Crystals that contain germanium: minimum optical phonon frequency and volume per atom

We calculated the minimum optical phonon frequency and volume per atom of 7 crystals that contain germanium. The method was LDA. The program was the unnamed code. The results are collected in the table below.

| crystal | min. optical phonon at Γ (cm⁻¹) | volume per atom (Å³) |
|---|---|---|
| Cs2GeI5Br (I4mm) | 17 | 36.7 |
| YNbSiGeSe8 (I-4m2) | -53 | 24.6 |
| MnPtGe (P6_3/mmc) | 71 | 13.9 |
| Hf5GeN8 (I-4) | -61 | 12.4 |
| Ge3N4 (P31c) | 113 | 12.2 |
| V4Co7Ge6 (Im-3m) | 20 | 11.9 |
| Zr3GeO8 (P4/mmm) | -366 | 10.2 |

Does the volume per atom depend on the minimum optical phonon frequency here? The table gives no clear sign of it. Let us start with the volume per atom. Cs2GeI5Br has the largest volume per atom in the table, at 36.7 Å³. Zr3GeO8 has the smallest, at 10.2 Å³. The method LDA usually gives slightly smaller volumes than measured. This in turn gives slightly higher densities. A phonon frequency can come out imaginary. In this table such a frequency is shown with a minus sign. So a negative entry means that this form of the structure is not stable.